**Calculated surface energy, electron affinity and minimum direct gap of films that contain carbon**

We calculated the surface energy, electron affinity and minimum direct gap of 13 films that contain carbon with PBEsol, using VASP 6.6.1, and the results are listed below.

```
crystal         crystal structure    film  surface energy (J/m²)  electron affinity (eV)  minimum direct gap (eV)
CsCNO(010)                   Pnma   9.6 Å                    0.1                    1.15                    4.466
ZrSiC2(10-10)              P6_3mc  14.3 Å                    1.0                    3.00                    0.378
Al2CS(11-20)                  R3m   3.4 Å                    0.8                    3.04                    1.806
PbCO3(010)                   Pnma   7.7 Å                    0.4                    3.28                    3.567
ScNbC2(10-10)                R-3m   3.7 Å                    2.9                    3.44                    0.174
Si2PbC3(11-20)               P3m1   9.9 Å                    0.9                    3.83                    0.522
ZnSiCS(11-20)                 R3m   6.6 Å                    1.0                    3.89                    1.366
Al2TeC(11-20)                 R3m   7.3 Å                    0.6                    3.93                    0.874
Si2Ge2SnC(100)               Imm2   3.6 Å                    0.7                    4.01                    0.841
Si3GeC2(100)                   C2   5.0 Å                    1.4                    4.17                    0.363
SiC3(11-20)                   R3m   4.2 Å                    1.8                    4.20                    0.493
BPC2(110)                  P222_1  14.3 Å                    2.1                    4.68                    0.403
Ag2CO3(001)                P2_1/m  14.8 Å                    0.4                    5.39                    0.869
```

If you compare pairs of crystals, the one with the larger minimum direct gap mostly has the lower surface energy. Compare Al2CS(11-20) with Ag2CO3(001): Al2CS(11-20) has a larger minimum direct gap (1.806 eV versus 0.869 eV), and still its surface energy of 0.8 J/m² is higher than the 0.4 J/m² of Ag2CO3(001). ScNbC2(10-10) comes out on top in surface energy, at 2.9 J/m², while CsCNO(010) sits at the bottom with 0.1 J/m².